We calculate the c-axis product of resistivity and mean free path, lattice parameter a and c-axis Drude plasma energy of 6 crystals of space group P6/mmm that contain gallium with PBEsol in the unnamed code, and the following table reports the results.

<table>
<tr><th>crystal</th><th>c-axis product of resistivity and mean free path (×10⁻¹⁶ Ω m²)</th><th>a (Å)</th><th>c-axis Drude plasma energy (eV)</th></tr>
<tr><td>SrGa2Ir3</td><td>6.9</td><td>5.5544</td><td>7.785</td></tr>
<tr><td>VGa2</td><td>9.1</td><td>4.3243</td><td>4.428</td></tr>
<tr><td>SrGa2Au3</td><td>9.8</td><td>5.8773</td><td>7.344</td></tr>
<tr><td>SrGa2Ag3</td><td>10.9</td><td>5.7374</td><td>6.596</td></tr>
<tr><td>LaGa2</td><td>20.9</td><td>4.2735</td><td>3.355</td></tr>
<tr><td>SrGa2</td><td>33.2</td><td>4.2980</td><td>2.853</td></tr>
</table>

Crystals with a higher c-axis Drude plasma energy mostly have a larger lattice parameter a as well. Compare SrGa2Ir3 with SrGa2Au3. The c-axis Drude plasma energy of SrGa2Ir3 is higher (7.785 eV against 7.344 eV), while its lattice parameter a is smaller (5.5544 Å against 5.8773 Å). For the lattice parameter a, SrGa2Au3 marks the upper end of the table at 5.8773 Å, and LaGa2 marks the lower end at 4.2735 Å.